Calculated here with r2SCAN+rVV10 in VASP: densities of states near the Fermi level of 20 crystals of space group P-6m2, one row per crystal. The geometries used here come from an earlier relaxation with PBEsol. The mean atomic mass is not a calculated result but follows directly from the formula.

| crystal | DOS within 0.2 eV of the Fermi level (states/eV per atom) | mean atomic mass (u) |
|---|---|---|
| Ag3Au3Sn2 | 0.242 | 144.0 |
| Ni3Au3Sn2 | 0.546 | 125.6 |
| Ru6WMo | 0.971 | 110.8 |
| CoAg2Sn2 | 0.385 | 102.4 |
| Al5CuAu4 | 0.359 | 98.6 |
| Cu6PtIr | 0.555 | 96.1 |
| W4MoN5 | 0.541 | 90.1 |
| W2MoN3 | 0.513 | 84.3 |
| WMoN2 | 0.504 | 77.0 |
| TaWMo2C4 | 0.283 | 75.6 |
| ZrHfN2 | 0.248 | 74.4 |
| ZrHfC2 | 0.079 | 73.4 |
| Ru2GeO | 0.978 | 72.7 |
| VWN2 | 0.468 | 65.7 |
| TaVN2 | 0.060 | 65.0 |
| ScTi6W | 1.161 | 64.5 |
| CdGeAs4N2 | 0.402 | 64.1 |
| Ru2CO | 0.817 | 57.5 |
| Co4SiGe | 0.812 | 56.1 |
| Li2ZrMoO4 | 0.614 | 33.1 |

Plotted against each other, mean atomic mass and density of states near the Fermi level scatter without a clear trend in this set. Of all entries, ScTi6W comes out with the highest density of states near the Fermi level (1.161 states/eV per atom) and TaVN2 with the lowest density of states near the Fermi level (0.060 states/eV per atom).